This file holds bulk modulus, Young's modulus and mean nearest-neighbour distance for 9 crystals of space group P4/mmm that contain chlorine. The values come from SevenNet-l3i5 calculations run in SevenNet. Mean atomic mass comes from the chemical formula, not from the calculations.

\begin{tabular}{lrrrr}
\hline
crystal & bulk modulus (GPa) & Young's modulus (GPa) & mean atomic mass (u) & mean nearest-neighbour distance (Å) \\
\hline
Mg2SnPCl3 & 62.06 & 69 & 43.52 & 2.7045 \\
LiCuCl2 & 43.93 & 37 & 35.35 & 2.5247 \\
KCuCl2 & 27.19 & 32 & 43.39 & 2.8863 \\
Na2BrCl & 21.00 & 29 & 40.33 & 2.9354 \\
Sr2SbCl & 26.03 & 28 & 83.11 & 3.0378 \\
CsKSn2Cl6 & 21.83 & 22 & 62.21 & 3.0176 \\
CsPbBrCl2 & 19.43 & 22 & 98.18 & 3.1348 \\
CuAgCl2 & 51.75 & 20 & 60.58 & 2.6975 \\
Ag2ClF & 45.80 & 12 & 67.55 & 2.5774 \\
\hline
\end{tabular}

As a rule of thumb, a larger mean nearest-neighbour distance comes with a lower bulk modulus in this table. Some crystals do not follow it. Compare Mg2SnPCl3 and LiCuCl2. Mg2SnPCl3 has the larger mean nearest-neighbour distance, 2.7045 Å against 2.5247 Å. But its bulk modulus is higher, 62.06 GPa against 43.93 GPa. The mean nearest-neighbour distance is largest for CsPbBrCl2 and smallest for LiCuCl2. The values are 3.1348 Å and 2.5247 Å.